### Table of formation energy, net spin moment per atom, degree of spin polarisation near the Fermi level and lattice parameter a for crystals with the cubic perovskite structure

Using VASP with PBEsol, I obtained formation energy, net spin moment per atom, degree of spin polarisation near the Fermi level and lattice parameter a for 6 crystals with the cubic perovskite structure. These are listed in the table.

```
crystal  formation energy (eV/atom)  net moment per atom (μB)  degree of spin polarisation (%)   a (Å)
NdFeS3                       −1.013                       1.2                               37  4.4896
SmNiO3                       −2.038                       0.9                               87  3.7291
YMnS3                        −0.982                       0.7                               21  4.5202
YFeO3                        −2.329                       0.5                               69  3.7233
SrCoO3                       −1.829                       0.5                               75  3.7745
BaCrO3                       −2.437                       0.4                               93  3.8841
```

Of all the crystals, YMnS3 has the largest lattice parameter a, at 4.5202 Å, and YFeO3 has the smallest, at 3.7233 Å. Sorting by lattice parameter a shows a tendency: the crystals with a larger lattice parameter a mostly have a higher formation energy. BaCrO3 and SmNiO3 are an exception. BaCrO3 has the larger lattice parameter a (3.8841 Å against 3.7291 Å). Yet its formation energy is lower, at −2.437 eV/atom against −2.038 eV/atom.